**Computed change in volume per atom and maximum gap near the Fermi level of selected point defects in crystals that contain scandium**

For 16 point defects in crystals that contain scandium, the change in volume per atom and maximum gap near the Fermi level were calculated with PBE using Quantum ESPRESSO 7.5. The results are given in the table.

```
crystal,crystal structure,defect,change in volume (%),max. gap near the Fermi level (eV)
ScInN2,P4/mmm,"Ti-doped, cell of 32 atoms",-0.9,0.52
YScInN3,C2/m,16.7% Ge,0.1,0.92
Sc7InN8,P2/m,7.14% Zr,0.2,0.36
ScAlN2,P3m1,25% Cd,0.5,1.42
Sc3Al2N5,R-3m,20% O,0.6,0.89
ScNiSb,half-Heusler,"Pb-doped, cell of 24 atoms",0.9,0.24
Sc2InN3,P-3m1,"C-doped, cell of 24 atoms",1.0,0.85
Sc2GaInN4,I4/mmm,"Ti-doped, cell of 32 atoms",1.0,0.53
ScInCu2O4,P-3m1,12.5% Mg,1.4,0.52
ScF3,ReO3 type,"Zr-doped, cell of 32 atoms",1.9,5.88
ScAlGa2O6,R3,"Zr-doped, cell of 40 atoms",2.0,3.64
Sc2AlIn2N5,Imm2,10% O,2.3,0.62
YSc4N5,Immm,"Pb-doped, cell of 30 atoms",2.6,0.23
Sc3InN4,Fmmm,"S-doped, cell of 32 atoms",3.2,0.82
YSc2N3,Immm,"Si-doped, cell of 30 atoms",4.4,0.20
Sc4InN5,C2/m,"Se-doped, cell of 30 atoms",4.9,0.68
```

Among the listed crystals, the change in volume per atom is largest for Se-doped Sc4InN5 (4.9 %) and smallest for Ti-doped ScInN2 (−0.9 %). In this set of crystals, the maximum gap near the Fermi level does not follow the change in volume per atom in any clear way.